Results for crystals that contain cobalt: volume per atom, density and density of states near the Fermi level

We calculated the volume per atom, density and density of states near the Fermi level of 11 crystals that contain cobalt with r2SCAN, using VASP. The results are collected in the table. One column, the mean atomic mass, comes from the formula rather than from the calculations.

\begin{tabular}{lrrrrr}
\hline
crystal & structure & volume per atom (Å³) & density (g/cm³) & mean atomic mass (u) & DOS within 0.2 eV of the Fermi level (states/eV per atom) \\
\hline
CoGe2 & fluorite & 14.610 & 7.7 & 68.1 & 0.4 \\
In2CoAu4Sn & Pmm2 & 19.736 & 12.6 & 149.4 & 0.9 \\
Al4CoNi3 & Pmmm & 11.602 & 6.1 & 42.9 & 0.5 \\
ScCo5 & P6/mmm & 12.939 & 7.3 & 56.6 & 1.1 \\
Co2Rh & CdI2 type & 12.108 & 10.1 & 73.6 & 1.0 \\
Mg2Co3Pt3C2 & P-4m2 & 12.845 & 10.8 & 83.5 & 0.3 \\
MnCo2Si & Heusler & 10.891 & 7.7 & 50.2 & 0.3 \\
CoNiSi2 & Pmn2\_1 & 11.672 & 6.2 & 43.4 & 0.3 \\
ZrFeCo & Imma & 14.407 & 7.9 & 68.7 & 0.8 \\
HfCo & CsCl type & 15.808 & 12.5 & 118.7 & 0.4 \\
Co3NiSi3Ge & Pm & 11.916 & 6.8 & 49.0 & 0.3 \\
\hline
\end{tabular}

There is a tendency for the density to be higher when the mean atomic mass is higher. One exception is ScCo5. Its mean atomic mass is higher than that of MnCo2Si (56.6 u against 50.2 u), and still its density, at 7.3 g/cm³, is lower than that of MnCo2Si, at 7.7 g/cm³. ScCo5 is less dense than MnCo2Si even though its atoms are heavier. The reason is that they take up more room, with a volume per atom of 12.939 Å³ against 10.891 Å³, and density is the mean atomic mass divided by the volume per atom. The density ranges from 6.1 g/cm³ for Al4CoNi3 to 12.6 g/cm³ for In2CoAu4Sn. The mean density is 6.4 g/cm³ for the 3 crystals that contain nickel and 9.6 g/cm³ for all others.